### Table of distance to the site's neighbours and change in volume per atom, point defects in crystals that contain bismuth

For 8 point defects in crystals that contain bismuth, distance to the site's neighbours and change in volume per atom were computed. The method was PBE+D4, and the program was CP2K 2026.2. The table shows the results.

\begin{tabular}{lrrrr}
\hline
crystal & crystal structure & defect & mean distance to neighbours (Å) & change in volume (\%) \\
\hline
Ba2Ag2BiP & P-6m2 & 25\% Cs & 4.01 & 5.9 \\
Bi4Se3 & R-3m & Te-doped, +0.8\% biaxial strain in the (0001) plane, cell of 28 atoms & 3.18 & 0.8 \\
BiTe & P-3m1 & 16.7\% Se & 3.10 & -2.3 \\
Bi2Te3 & R-3m & Cl-doped, cell of 35 atoms & 3.03 & -0.1 \\
Bi4Te3 & R-3m & 16.7\% P & 2.95 & -5.1 \\
Bi3TeSe2 & P-3m1 & 25\% P & 2.78 & -3.1 \\
BiSb3Te6 & R3m & 16.7\% P & 2.74 & -7.6 \\
BiSbTe3 & R-3m & 5.56\% P & 2.67 & -2.1 \\
\hline
\end{tabular}

Crystals with a larger distance to the site's neighbours mostly have a larger change in volume per atom as well. Bi4Te3 with 16.7% P and BiSbTe3 with 5.56% P break the trend. The distance to the site's neighbours is larger for Bi4Te3 with 16.7% P (2.95 Å) than for BiSbTe3 with 5.56% P (2.67 Å). The change in volume per atom is smaller for Bi4Te3 with 16.7% P (-5.1 %) than for BiSbTe3 with 5.56% P (-2.1 %). The distance to the site's neighbours is largest for Ba2Ag2BiP with 25% Cs (4.01 Å) and smallest for BiSbTe3 with 5.56% P (2.67 Å).